The table below holds the maximum gap near the Fermi level, outward shift of the neighbours and maximum shift of a host atom for 10 point defects in crystals that contain hafnium. All values are computed with r2SCAN in the unnamed plane-wave code.

\begin{tabular}{lrrrrr}
\hline
crystal & crystal structure & defect & max. gap near the Fermi level (eV) & mean outward shift of neighbours (Å) & max. shift of a host atom (Å) \\
\hline
HfSi4C5 & I-4 & Si-on-C antisite (next to 1 Hf and 3 Si), cell of 40 atoms & 1.332 & 0.336 & 0.674 \\
HfTi2VO8 & Pm & Ti vacancy (site 1 of 2), cell of 23 atoms & 0.560 & 0.192 & 0.431 \\
HfVO4 & P2\_1 & O vacancy (site 1 of 4), cell of 23 atoms & 1.369 & 0.121 & 0.378 \\
HfTiPb2O6 & Pmm2 & O vacancy (next to 1 Hf and 1 Ti), cell of 39 atoms & 1.448 & 0.118 & 0.226 \\
HfNiGe & half-Heusler & Ni vacancy, cell of 23 atoms & 0.235 & -0.064 & 0.173 \\
ZrHf2TiO8 & I-4 & Hf-on-Ti antisite, cell of 48 atoms & 3.864 & 0.135 & 0.136 \\
Hf3Ti3N4O6 & Amm2 & Hf-on-Ti antisite (next to 3 N and 3 O), cell of 48 atoms & 2.341 & 0.069 & 0.114 \\
ZrHf2Ni4Sb4 & I-42m & Sb-on-Hf antisite, cell of 33 atoms & 0.423 & -0.026 & 0.071 \\
SrHfO3 & Pnma & O vacancy (site 1 of 2), cell of 39 atoms & 2.962 & -0.013 & 0.060 \\
ZrHf3O8 & I-42m & Hf-on-Zr antisite, cell of 48 atoms & 5.070 & -0.012 & 0.012 \\
\hline
\end{tabular}

I find the largest outward shift of the neighbours for the Si-on-C antisite in HfSi4C5 (0.336 Å) and the smallest outward shift of the neighbours for the Ni vacancy in HfNiGe (−0.064 Å). On the whole, a larger outward shift of the neighbours goes with a larger maximum shift of a host atom in this table.

This does not hold for the Hf-on-Zr antisite in ZrHf3O8 and the Ni vacancy in HfNiGe: the Hf-on-Zr antisite in ZrHf3O8 has the larger outward shift of the neighbours of the two, −0.012 Å against −0.064 Å, and still the smaller maximum shift of a host atom, 0.012 Å against 0.173 Å. The Hf-on-Ti antisite in ZrHf2TiO8 is a further exception when compared with the O vacancy in HfTiPb2O6. Its outward shift of the neighbours of 0.135 Å is larger than the 0.118 Å of the O vacancy in HfTiPb2O6, and still its maximum shift of a host atom of 0.136 Å is smaller than the 0.226 Å of the O vacancy in HfTiPb2O6.